## Data on aluminium-doped crystals: maximum gap near the Fermi level and distance to the site's neighbours

This table gives maximum gap near the Fermi level and distance to the site's neighbours for 11 aluminium-doped crystals. They were computed in tblite at the GFN1-xTB level.

<table>
<tr><th>crystal</th><th>crystal structure</th><th>defect</th><th>max. gap near the Fermi level (eV)</th><th>mean distance to neighbours (Å)</th></tr>
<tr><td>Si5SnC6</td><td>Pm</td><td>Al-doped, cell of 24 atoms</td><td>1.59</td><td>2.0773</td></tr>
<tr><td>Si4SnC5</td><td>Cm</td><td>Al-doped, cell of 30 atoms</td><td>1.84</td><td>2.0507</td></tr>
<tr><td>Si4GeC5</td><td>P3m1</td><td>Al-doped, cell of 40 atoms</td><td>2.04</td><td>2.0725</td></tr>
<tr><td>Si7Ge8Sn</td><td>Cm</td><td>Al-doped, cell of 32 atoms</td><td>0.25</td><td>2.4901</td></tr>
<tr><td>SiC</td><td>Imm2</td><td>Al-doped, −3% biaxial strain in the (110) plane, cell of 32 atoms</td><td>1.10</td><td>2.0112</td></tr>
<tr><td>BN</td><td>zinc blende</td><td>Al-doped, cell of 54 atoms</td><td>7.44</td><td>1.7651</td></tr>
<tr><td>SiGe</td><td>wurtzite</td><td>Al-doped, cell of 36 atoms</td><td>0.38</td><td>2.5076</td></tr>
<tr><td>Si7Ge3</td><td>Cm</td><td>Al-doped, cell of 30 atoms</td><td>0.23</td><td>2.4816</td></tr>
<tr><td>Si7SnC8</td><td>F-43m</td><td>Al-doped, cell of 32 atoms</td><td>1.90</td><td>2.1013</td></tr>
<tr><td>TiO2</td><td>P4_2/mnm</td><td>Al-doped, +1.2% biaxial strain in the (001) plane, cell of 24 atoms</td><td>1.63</td><td>1.9502</td></tr>
<tr><td>Ge</td><td>P4_32_12</td><td>Al-doped, cell of 24 atoms</td><td>0.25</td><td>2.5947</td></tr>
</table>

Of all entries, Al-doped Ge has the largest distance to the site's neighbours (2.5947 Å) and Al-doped BN the smallest (1.7651 Å). The maximum gap near the Fermi level and the distance to the site's neighbours tend to move in opposite directions: a larger maximum gap near the Fermi level usually goes with a smaller distance to the site's neighbours. The tendency does not hold for Al-doped Si7SnC8 and Al-doped SiC. Although the maximum gap near the Fermi level of Al-doped Si7SnC8, 1.90 eV, is larger than that of Al-doped SiC, 1.10 eV, its distance to the site's neighbours of 2.1013 Å is larger than the 2.0112 Å of Al-doped SiC. Of the crystals, 5 contain germanium. Their mean distance to the site's neighbours is 2.4293 Å, compared with 1.9926 Å for the remainder.